## Minimum direct gap and maximum atomic spin moment across crystals of space group P4/nmm

We calculated minimum direct gap and maximum atomic spin moment for 6 crystals of space group P4/nmm with HSE06, using VASP 6.6.1. The table gives the results. The underlying structures come from a prior relaxation with r2SCAN. Mean atomic masses are taken from the formulas, not from the calculations.

\begin{tabular}{lrrr}
\hline
crystal & minimum direct gap (eV) & mean atomic mass (u) & max. spin moment of an atom (μB) \\
\hline
KMnBi & 1.18 & 101.0 & 4.403 \\
NaMnBi & 1.11 & 95.6 & 4.340 \\
RbMnBi & 1.06 & 116.5 & 4.420 \\
MnPbSbF & 0.81 & 100.7 & 4.272 \\
CsMnBi & 1.17 & 132.3 & 4.430 \\
BaMnSbF & 1.66 & 83.3 & 4.326 \\
\hline
\end{tabular}

Where the mean atomic mass is higher, the maximum atomic spin moment is mostly larger as well. The trend does not hold for MnPbSbF and NaMnBi. With 100.7 u against 95.6 u, the mean atomic mass of MnPbSbF is higher, while its maximum atomic spin moment, 4.272 μB against 4.340 μB, is smaller. The series NaMnBi 4.340 μB, KMnBi 4.403 μB, RbMnBi 4.420 μB, CsMnBi 4.430 μB varies one element down a group, and the maximum atomic spin moment goes up with every step. CsMnBi has the largest maximum atomic spin moment in the table, 4.430 μB. The smallest maximum atomic spin moment, 4.272 μB, belongs to MnPbSbF.